Calculated formation energy, elastic constant C13, shear modulus and elastic constant C12 for crystals of space group R3m

Listed below are 12 crystals of space group R3m together with their formation energy, elastic constant C13, shear modulus and elastic constant C12, as obtained from calculations with MACE-MPA-0 in MACE.

| crystal | formation energy (eV/atom) | C13 (GPa) | shear modulus (GPa) | C12 (GPa) |
|---|---|---|---|---|
| Rb4ZnAsP | −0.39 | 8 | 5.4 | 9.9 |
| TlAuP2 | 0.25 | 39 | 10.4 | 51.6 |
| Mg2TeSe | −1.06 | 29 | 14.6 | 32.0 |
| Ga2In2Sb3N | 0.05 | 33 | 18.5 | 34.8 |
| Cu5Se2S3 | −0.17 | 51 | 19.0 | 61.1 |
| Mg2Zn3Se5 | −0.93 | 30 | 21.5 | 40.7 |
| Al8Sb4AsP3 | −0.31 | 41 | 29.1 | 45.4 |
| Al2NiAg | −0.08 | 73 | 34.3 | 84.4 |
| LuScO3 | −3.71 | 101 | 61.5 | 136.1 |
| AlB3P2N2 | −0.51 | 93 | 72.9 | 161.8 |
| TiWSiC | −0.44 | 119 | 76.5 | 147.5 |
| TaSi7C8 | −0.19 | 94 | 119.5 | 127.9 |

Of all crystals listed, TiWSiC shows the highest elastic constant C13 (119 GPa). At the other end of the range stands Rb4ZnAsP, with 8 GPa. In general, the elastic constant C13 is higher where the elastic constant C12 is higher. A counterexample is provided by AlB3P2N2 and LuScO3. The former has the higher elastic constant C12, 161.8 GPa as opposed to 136.1 GPa, but the lower elastic constant C13, 93 GPa as opposed to 101 GPa.